Below are volume per atom, minimum direct gap, effective hole mass and density of 13 crystals that contain molybdenum, calculated with rVV10 using the unnamed plane-wave code.

| crystal | structure | volume per atom (Å³) | minimum direct gap (eV) | hole mass (mₑ) | density (g/cm³) |
|---|---|---|---|---|---|
| WMoTe4 | Cm | 26.732 | 0.97 | 1.458 | 8.181 |
| WMo3Te8 | Pmm2 | 26.602 | 0.81 | 1.438 | 7.763 |
| WMo3Te8 | Imm2 | 26.596 | 0.89 | 1.437 | 7.765 |
| WMo3Te7Se | P3m1 | 25.887 | 0.73 | 1.259 | 7.718 |
| W2Mo2Te5Se2S | Cm | 24.265 | 0.86 | 1.376 | 7.913 |
| WMo3Te4Se4 | Imm2 | 24.035 | 0.93 | 1.405 | 7.473 |
| MoTeSe | P6_3mc | 23.784 | 1.14 | 1.135 | 7.040 |
| WMo3Te5S3 | Cm | 23.564 | 0.70 | 1.920 | 7.081 |
| Mo4Te3Se4S | Pm | 22.980 | 0.79 | 1.155 | 6.712 |
| MoTeS | Cm | 22.791 | 1.12 | 1.236 | 6.208 |
| W2Mo2TeSe7 | Cm | 22.052 | 1.09 | 1.046 | 7.781 |
| Mo2SeS3 | Pm | 19.203 | 1.44 | 0.808 | 5.290 |
| Mo2SeS3 | P3m1 | 19.011 | 1.14 | 0.841 | 5.343 |

- The effective hole mass ranges from 0.808 mₑ for Mo2SeS3 (Pm) to 1.920 mₑ for WMo3Te5S3.
- A larger volume per atom usually goes with a larger effective hole mass.
- One exception is WMo3Te7Se. Its volume per atom is larger than that of WMo3Te5S3 (25.887 Å³ vs 23.564 Å³), but its effective hole mass is smaller (1.259 mₑ vs 1.920 mₑ).
- Similar volume per atom does not mean similar effective hole mass: MoTeSe and WMo3Te5S3 have 23.784 Å³ and 23.564 Å³, but 1.135 mₑ and 1.920 mₑ.
- The effective hole mass averages 1.417 mₑ over the 8 crystals that contain tungsten and 1.035 mₑ over the rest.